Below are lattice parameter a, band gap and elastic constant C11 of 10 crystals of space group Pn-3m. All values were calculated in VASP with PBEsol.

| crystal | a (Å) | band gap (eV) | C11 (GPa) |
|---|---|---|---|
| Au2O | 4.687 | 0.00 | 123 |
| Ag2O | 4.704 | 0.00 | 90 |
| Cu2S | 4.876 | 1.37 | 76 |
| Na2O | 5.006 | 0.64 | 28 |
| In2O | 5.028 | 0.00 | 74 |
| Cu2Se | 5.148 | 1.65 | 61 |
| Au2S | 5.236 | 1.94 | 85 |
| Ag2S | 5.326 | 1.66 | 54 |
| Ag2Se | 5.590 | 1.42 | 44 |
| Na2Se | 6.231 | 1.42 | 12 |

Crystals with a larger lattice parameter a mostly have a lower elastic constant C11. Compared with Na2O, Au2S has the larger lattice parameter a (5.236 Å against 5.006 Å), yet its elastic constant C11 of 85 GPa is higher than the 28 GPa of Na2O. Although Na2O and In2O have almost equal lattice parameter a (5.006 Å, 5.028 Å), the elastic constant C11 is 28 GPa for Na2O and 74 GPa for In2O. With only one element changing down its group, the elastic constant C11 decreases throughout: Ag2O 90 GPa, Ag2S 54 GPa, Ag2Se 44 GPa.